## Calculated density, lattice parameter a and formation energy of crystals with the cubic Laves structure

The table lists the density, lattice parameter a and formation energy of 7 crystals with the cubic Laves structure. All values were calculated with PBEsol in ABINIT 10.8.3.

```
crystal,density (g/cm³),a (Å),formation energy (eV/atom)
ZrW2,13.996,7.58,-0.1378
TaNb2,11.205,7.58,0.1241
HfW2,16.892,7.55,-0.1593
Cu2Ag,9.817,6.83,0.0676
V2W,11.441,6.92,-0.0532
SrPt2,13.635,7.75,-0.8386
TaV2,10.713,7.05,-0.1097
```

The density is highest for HfW2 and lowest for Cu2Ag. Where the formation energy is higher, the density is usually lower. For ZrW2 and SrPt2 the order is not as expected. ZrW2 has a higher formation energy (−0.1378 eV/atom against −0.8386 eV/atom) and a higher density (13.996 g/cm³ against 13.635 g/cm³). The mean density is 14.110 g/cm³ over the 3 crystals that contain tungsten and 11.342 g/cm³ over the remaining ones.